## Distance to the site's neighbours and maximum atomic spin moment across hafnium-doped crystals

The table below lists the distance to the site's neighbours and maximum atomic spin moment of 11 hafnium-doped crystals, all calculated with PBE in VASP.

```
crystal    crystal structure                      defect  mean distance to neighbours (Å)  max. spin moment of an atom (μB)
TbCu4Au                F-43m  Hf-doped, cell of 24 atoms                           2.9300                               5.8
TiVO3                    R-3  Hf-doped, cell of 40 atoms                           2.0958                               1.9
ScTiCo4                F-43m  Hf-doped, cell of 24 atoms                           2.8720                               0.9
YTaO4                   C2/c  Hf-doped, cell of 24 atoms                           2.2386                               0.5
Y2TaNbO8                  C2  Hf-doped, cell of 24 atoms                           2.2381                               0.3
ZrNi5                  F-43m  Hf-doped, cell of 24 atoms                           2.8007                               0.3
ScAl3N4                   Cm  Hf-doped, cell of 32 atoms                           2.0678                               0.2
LuTaO4                  P2/c  Hf-doped, cell of 24 atoms                           2.0970                               0.2
Li2NbBiO6                 R3  Hf-doped, cell of 40 atoms                           2.1039                               0.1
Li2TaNbO6                 R3  Hf-doped, cell of 40 atoms                           2.0779                               0.1
LiTaO3                   R3c  Hf-doped, cell of 40 atoms                           2.0764                               0.1
```

On the whole, maximum atomic spin moment and distance to the site's neighbours rise together here. Where the maximum atomic spin moment is larger, the distance to the site's neighbours is usually larger as well. Hf-doped TiVO3 and Hf-doped ZrNi5 go against the trend. The maximum atomic spin moment is larger for Hf-doped TiVO3 (1.9 μB versus 0.3 μB), but the distance to the site's neighbours of Hf-doped TiVO3 (2.0958 Å) is smaller than that of Hf-doped ZrNi5 (2.8007 Å). Among the 7 crystals that contain oxygen, the mean distance to the site's neighbours is 2.1325 Å. The remaining crystals give 2.6676 Å.